## Effective hole mass and minimum direct gap in a set of crystals of space group I-4m2

Here we look at 7 crystals of space group I-4m2. Their effective hole mass and minimum direct gap were calculated with LDA in GPAW 26.7.0 and are given in the table. The geometries were not relaxed in this step, but earlier with PBE. Note for the mean atomic mass: it comes from the formula alone, not from the calculations.

```
crystal,hole mass (mₑ),minimum direct gap (eV),mean atomic mass (u)
HfSi2GeO8,2.0,1.172,36.27
HfSi2SnO8,2.3,2.485,40.11
Mg3Te2S,0.4,1.843,60.03
ZnCd2Se2S,0.1,0.499,80.03
BeCd2Se2S,0.2,0.946,70.64
Hf2SiSnO8,3.5,3.231,52.65
MgCd2Se2S,0.3,1.009,73.19
```

On the whole, the minimum direct gap goes up with the effective hole mass: where the effective hole mass is larger, the minimum direct gap tends to be larger too. The tendency does not hold everywhere. Compare HfSi2GeO8 and Mg3Te2S: the effective hole mass is 2.0 mₑ for HfSi2GeO8 and 0.4 mₑ for Mg3Te2S, while the minimum direct gap is 1.172 eV for HfSi2GeO8 and 1.843 eV for Mg3Te2S, so the minimum direct gap of HfSi2GeO8 is smaller. The largest minimum direct gap belongs to Hf2SiSnO8 (3.231 eV). The smallest minimum direct gap belongs to ZnCd2Se2S (0.499 eV). The mean minimum direct gap is 0.818 eV for the 3 crystals that contain selenium and 2.183 eV for those that do not.